## Results for crystals that contain lithium: mean nearest-neighbour distance and density

The following table covers 9 crystals that contain lithium. It shows their calculated mean nearest-neighbour distance and density, obtained with MACE-MPA-0 in MACE. Unlike the other columns, the mean atomic mass was not computed. It is simply read off from the formula.

\begin{tabular}{lrrrr}
\hline
crystal & structure & mean nearest-neighbour distance (Å) & density (g/cm³) & mean atomic mass (u) \\
\hline
Li8CoO6 & P6\_3cm & 1.92 & 2.41 & 14.0 \\
LiAgSn2 & P-3m1 & 2.78 & 6.19 & 88.1 \\
LiSbTe2 & Pmma & 3.02 & 5.54 & 96.0 \\
Li4ZnP2 & R-3m & 2.42 & 2.03 & 22.2 \\
LiZn & I4\_1/amd & 2.67 & 4.09 & 36.2 \\
LiIn2Ir & Heusler & 2.83 & 10.16 & 107.2 \\
NaLiCO3 & C2/m & 1.60 & 2.14 & 15.0 \\
Li2MnCoAs2 & P-4m2 & 2.51 & 5.11 & 46.3 \\
LiGa3 & Cu3Au type & 2.88 & 5.28 & 54.0 \\
\hline
\end{tabular}

The highest density in this set belongs to LiIn2Ir, and the lowest density belongs to Li4ZnP2. Their values are 10.16 g/cm³ and 2.03 g/cm³. For most crystals here, the density and the mean atomic mass change in the same direction. A higher density usually comes with a higher mean atomic mass. Not every pair fits. Compare Li8CoO6 (density 2.41 g/cm³, mean atomic mass 14.0 u) with Li4ZnP2 (density 2.03 g/cm³, mean atomic mass 22.2 u). The density is higher for Li8CoO6, and yet the mean atomic mass is lower. Compare Li4ZnP2 with Li8CoO6. The atoms of Li4ZnP2 are heavier, but they also occupy more space: 18.101 Å³ against 9.679 Å³. Since density is the mean atomic mass over the volume per atom, Li4ZnP2 ends up less dense.